Calculated shear modulus and volume per atom of crystals that contain lithium

The shear modulus and volume per atom of 8 crystals that contain lithium were computed with PBE in GPAW 26.7.0. The table collects the results.

| crystal | structure | shear modulus (GPa) | volume per atom (Å³) |
|---|---|---|---|
| NaLi5CdCl8 | Immm | 14.2 | 19.9 |
| Li3SbTe4 | P-43m | 3.3 | 39.9 |
| Li6NiCl8 | Fm-3m | 17.5 | 18.1 |
| K2LiSb | Cmcm | 8.3 | 36.1 |
| NaLiSc2Se4 | P4/mmm | 37.7 | 21.1 |
| CsLiCl2 | P4/nmm | 7.2 | 29.3 |
| Na3Li3Bi2 | P3m1 | 10.3 | 26.5 |
| LiAgS | half-Heusler | 19.1 | 18.1 |

There is a tendency for the shear modulus to decrease as the volume per atom increases. Compare NaLiSc2Se4 and Li6NiCl8. The volume per atom is 21.1 Å³ for NaLiSc2Se4 and 18.1 Å³ for Li6NiCl8. The shear modulus of NaLiSc2Se4, 37.7 GPa, is nevertheless higher than that of Li6NiCl8, 17.5 GPa. The 3 crystals that contain sodium have a mean shear modulus of 20.7 GPa. The others have a mean of 11.1 GPa.